### The work function and density of states near the Fermi level of films with (0001) faces

Here are the work function and density of states near the Fermi level I calculated for 7 films with (0001) faces, using PBE as implemented in Quantum ESPRESSO 7.5. I should add that the structures used here had already been relaxed with PBEsol.

| crystal | crystal structure | film | work function (eV) | DOS within 0.2 eV of the Fermi level (states/eV per atom) |
|---|---|---|---|---|
| MgCd3(0001) | – | 10 Å, Mg at the surface | 3.98 | 0.367 |
| NbSi2(0001) | P6_222 | 10.9 Å | 4.04 | 0.756 |
| VSi2(0001) | P6_422 | 8.4 Å | 4.11 | 0.963 |
| NbCrSi4(0001) | – | 9 Å, Cr at the surface | 4.47 | 0.630 |
| Ti(0001) | hcp | 9.2 Å | 4.48 | 1.669 |
| Ni3S2(0001) | R32 | 9.3 Å | 5.25 | 0.878 |
| NiPt2(0001) | – | 13 Å, Pt at the surface | 5.38 | 1.451 |

The density of states near the Fermi level follows the work function fairly well, in the sense that crystals whose work function is larger mostly have a higher density of states near the Fermi level too. Not every pair fits, though. NbCrSi4(0001) has a work function of 4.47 eV and NbSi2(0001) one of 4.04 eV, so NbCrSi4(0001) is the one with the larger work function, and still its density of states near the Fermi level of 0.630 states/eV per atom is lower than the 0.756 states/eV per atom of NbSi2(0001). For NbCrSi4(0001) and Ti(0001) the work function is nearly the same, 4.47 eV against 4.48 eV, whereas the density of states near the Fermi level differs markedly, 0.630 states/eV per atom against 1.669 states/eV per atom.